The table lists the change in volume per atom and distance to the site's neighbours of 6 point defects in crystals that contain nitrogen. All values were calculated with PBE+D3(BJ) in the unnamed code.

| crystal | crystal structure | defect | change in volume (%) | mean distance to neighbours (Å) |
|---|---|---|---|---|
| Al2PN | R3m | 25% O | 3.38 | 2.19 |
| Ti2BrN2Cl | Pmm2 | Te-doped, cell of 24 atoms | 1.68 | 2.78 |
| Zr2TiSnN4Cl4 | Fmm2 | Sb-doped, cell of 36 atoms | 0.63 | 2.12 |
| HfNCl | R-3m | C-doped, +1.6% biaxial strain in the (0001) plane, cell of 24 atoms | 0.35 | 2.18 |
| AlBPN | P-6m2 | Si-doped, cell of 36 atoms | -3.47 | 1.71 |
| AlB2PN2 | Cm | 12.5% O | -3.79 | 1.42 |

The change in volume per atom is largest for Al2PN with 25% O, with 3.38 %. It is smallest for AlB2PN2 with 12.5% O, with -3.79 %. Sorting by distance to the site's neighbours roughly sorts by change in volume per atom in the same direction. The match is not exact. Te-doped Ti2BrN2Cl and Al2PN with 25% O do not fit the tendency. The distance to the site's neighbours is 2.78 Å for Te-doped Ti2BrN2Cl and 2.19 Å for Al2PN with 25% O. The change in volume per atom is 1.68 % for Te-doped Ti2BrN2Cl and 3.38 % for Al2PN with 25% O, so the change in volume per atom of Te-doped Ti2BrN2Cl is smaller. Al2PN with 25% O and C-doped HfNCl match closely in distance to the site's neighbours (2.19 Å, 2.18 Å). Their change in volume per atom values of 3.38 % and 0.35 % do not.